### Calculated minimum direct gap and ionisation energy for films that contain chlorine

Using VASP and HSE06, the minimum direct gap and ionisation energy were calculated for 11 films that contain chlorine. The results are tabulated below. Structural relaxation was carried out beforehand with PBE, and the resulting structures were used without further change.

```
crystal          crystal structure    film  minimum direct gap (eV)  ionisation energy (eV)
K6BrCl5(110)                  P2/m   7.9 Å                     4.52                    6.26
NaAgBrCl(11-20)                R3m   4.1 Å                     4.38                    7.46
Pb2ClOF(110)                  Cmme   5.3 Å                     4.06                    6.17
NaCuCl2(11-20)                P3m1   4.1 Å                     3.63                    5.69
Na5Br4Cl(100)               I4/mmm   8.4 Å                     4.78                    6.85
LiCl(10-10)               wurtzite   6.8 Å                     7.10                    8.57
K4NaCl5(100)                  C2/m   6.4 Å                     4.14                    5.92
LaCl3(10-10)                P6_3/m  13.2 Å                     5.74                    8.58
Na3BrCl2(11-20)              P-6m2   6.0 Å                     5.15                    7.09
Sn2SbCl(11-20)                R-3m   4.5 Å                     1.09                    4.69
KCl(110)                 rock salt  11.3 Å                     5.50                    6.74
```

Taken as a whole, the entries with a higher ionisation energy also show a larger minimum direct gap in most cases. A case that does not fit is the comparison of NaAgBrCl(11-20) (ionisation energy 7.46 eV, minimum direct gap 4.38 eV) with KCl(110) (ionisation energy 6.74 eV, minimum direct gap 5.50 eV), where the higher ionisation energy is accompanied by a smaller minimum direct gap.